Using LAMMPS 22 Jul 2025 at the EAM level, I obtained the mean nearest-neighbour distance and surface energy of 10 films with (001) faces that contain platinum, as listed below.

| crystal | crystal structure | film | mean nearest-neighbour distance (Å) | surface energy (J/m²) |
|---|---|---|---|---|
| Fe2CoPt(001) | Cmcm | 8.1 Å | 2.44 | 2.280 |
| CoNiPt(001) | P2/m | 6.4 Å | 2.50 | 2.553 |
| Ni3CuPt2(001) | P2/m | 12.5 Å | 2.51 | 2.569 |
| Co3Ni2Pt(001) | I4_1/amd | 10.5 Å | 2.51 | 2.038 |
| Al2Cu2Pt(001) | C2/m | 4.5 Å | 2.58 | 1.726 |
| Pt(001) | fcc | 3.9 Å | 2.60 | 1.593 |
| Pt2Mo(001) | Immm | 8.3 Å | 2.67 | 2.266 |
| Pd2Pt3(001) | C2/m | 4.4 Å | 2.67 | 2.089 |
| Ag2Pt3(001) | C2/m | 9.0 Å | 2.72 | 1.480 |
| Pd2Pt(001) | I4/mmm | 11.9 Å | 2.73 | 1.390 |

The mean nearest-neighbour distance and the surface energy tend to move in opposite directions: where the mean nearest-neighbour distance is larger, the surface energy is mostly lower. One counterexample is Pt2Mo(001) compared with Al2Cu2Pt(001). Its mean nearest-neighbour distance is larger (2.67 Å versus 2.58 Å), while its surface energy is higher (2.266 J/m² versus 1.726 J/m²). I find the largest mean nearest-neighbour distance for Pd2Pt(001) (2.73 Å) and the smallest for Fe2CoPt(001) (2.44 Å). The mean nearest-neighbour distance is nearly the same for CoNiPt(001) and Co3Ni2Pt(001) (2.50 Å and 2.51 Å), yet their surface energies differ clearly: 2.553 J/m² and 2.038 J/m².